I ran WC calculations in Quantum ESPRESSO for 8 crystals of space group R-3m. The table gives their density of states near the Fermi level and Fermi velocity. The crystal structures had been relaxed beforehand with r2SCAN, a different method from the one used here. The mean atomic mass column comes straight from the formula, not from any calculation.

```
crystal  mean atomic mass (u)  DOS within 0.2 eV of the Fermi level (states/eV per atom)  mean Fermi velocity (×10⁵ m/s)
CdSiN2                   42.1                                                      0.207                             2.4
TiVGe2                   61.0                                                      0.783                             2.5
CdGeN2                   53.3                                                      0.179                             2.6
BaZrN2                   64.1                                                      0.170                             2.8
TiVC2                    30.7                                                      0.412                             4.2
MgZr                     57.8                                                      0.607                             4.3
HgPbTe2                 165.7                                                      0.360                             6.5
ZrTiN2                   41.8                                                      0.398                             6.8
```

The density of states near the Fermi level ranges from 0.170 states/eV per atom for BaZrN2 to 0.783 states/eV per atom for TiVGe2. Knowing the Fermi velocity of a crystal here tells you little about its density of states near the Fermi level. Split the table by whether the crystals contain nitrogen. The 4 that do average 0.238 states/eV per atom in density of states near the Fermi level, the others 0.540 states/eV per atom.